## Calculated values: net spin moment per atom and density of states near the Fermi level of crystals of two elements

The table lists the calculated net spin moment per atom and density of states near the Fermi level of 7 crystals of two elements, obtained with r2SCAN+rVV10 in VASP. The structures had been relaxed with r2SCAN before these calculations. The mean atomic mass follows from the formula and is not a calculated result.

| crystal | structure | mean atomic mass (u) | net moment per atom (μB) | DOS within 0.2 eV of the Fermi level (states/eV per atom) |
|---|---|---|---|---|
| CoCu3 | Cu3Au type | 62.39 | 0.43 | 0.42 |
| VO2 | rutile | 27.65 | 0.33 | 0.46 |
| VAg3 | Cu3Au type | 93.64 | 0.95 | 0.50 |
| Co2As | P4/nmm | 64.26 | 0.45 | 0.64 |
| Co7Ir3 | P3m1 | 98.92 | 1.38 | 0.86 |
| MnIr | Cmmm | 123.58 | 2.10 | 0.92 |
| CoNi2 | CdI2 type | 58.77 | 1.07 | 1.01 |

A larger net spin moment per atom mostly goes with a higher density of states near the Fermi level. One exception is CoCu3, whose net spin moment per atom (0.43 μB) is larger than that of VO2 (0.33 μB) while its density of states near the Fermi level (0.42 states/eV per atom) is lower than that of VO2 (0.46 states/eV per atom). Among these crystals, MnIr has the largest net spin moment per atom, at 2.10 μB, and VO2 the smallest net spin moment per atom, at 0.33 μB.